Calculated net spin moment per atom and lattice parameter a for crystals with the half-Heusler structure

For 9 crystals with the half-Heusler structure, the net spin moment per atom and lattice parameter a were computed at the PBEsol level in VASP and are listed here.

| crystal | net moment per atom (μB) | a (Å) |
|---|---|---|
| MnCoSi | 1.02 | 5.35 |
| NiReBi | 0.92 | 6.03 |
| GdPtBi | 2.33 | 6.69 |
| HoPtBi | 1.25 | 6.66 |
| VPtSi | 0.33 | 5.76 |
| TiVSi | 1.11 | 5.93 |
| VNiAs | 0.63 | 5.54 |
| TiCuMo | 0.78 | 5.92 |
| VNiP | 0.58 | 5.38 |

The net spin moment per atom was largest for GdPtBi (2.33 μB) and smallest for VPtSi (0.33 μB). Crystals with a larger lattice parameter a mostly had a larger net spin moment per atom as well, though not in every case.

The trend did not hold for VPtSi and MnCoSi: VPtSi had the larger lattice parameter a (5.76 Å, against 5.35 Å for MnCoSi), but its net spin moment per atom, 0.33 μB, was smaller than that of MnCoSi, 1.02 μB. GdPtBi and HoPtBi were close in lattice parameter a, at 6.69 Å and 6.66 Å, yet far apart in net spin moment per atom, at 2.33 μB and 1.25 μB.